### Overview of mean nearest-neighbour distance and formation energy in crystals that contain germanium

The values of mean nearest-neighbour distance and formation energy shown here for 10 crystals that contain germanium come from PET-MAD-S 1.6 calculations carried out in UPET 0.3.1.

| crystal | mean nearest-neighbour distance (Å) | formation energy (eV/atom) |
|---|---|---|
| CsGeI2Br (P4/mmm) | 3.110 | -1.156 |
| Sc4GeSnTe8 (C222) | 2.914 | -0.981 |
| HfRhGe (P-62m) | 2.605 | -0.930 |
| TlGeI3 (Cmcm) | 3.107 | -0.632 |
| ZrSiGe (Fdd2) | 2.692 | -0.531 |
| AlMo6Ge (Pm-3) | 2.536 | -0.208 |
| Hg2GeSnAs3P (P1) | 2.470 | -0.021 |
| GeAs2Te2S2 (Imm2) | 2.435 | 0.056 |
| Ge5Pb3 (P3m1) | 2.593 | 0.233 |
| GeC3 (P-4m2) | 1.722 | 0.842 |

The formation energy ranges from -1.156 eV/atom for CsGeI2Br up to 0.842 eV/atom for GeC3. There is a general tendency here: where the formation energy is higher, the mean nearest-neighbour distance is usually smaller. Comparing Ge5Pb3 and Hg2GeSnAs3P shows an exception. The formation energy is higher for Ge5Pb3 (0.233 eV/atom) than for Hg2GeSnAs3P (-0.021 eV/atom). The mean nearest-neighbour distance, however, is larger for Ge5Pb3 (2.593 Å) than for Hg2GeSnAs3P (2.470 Å).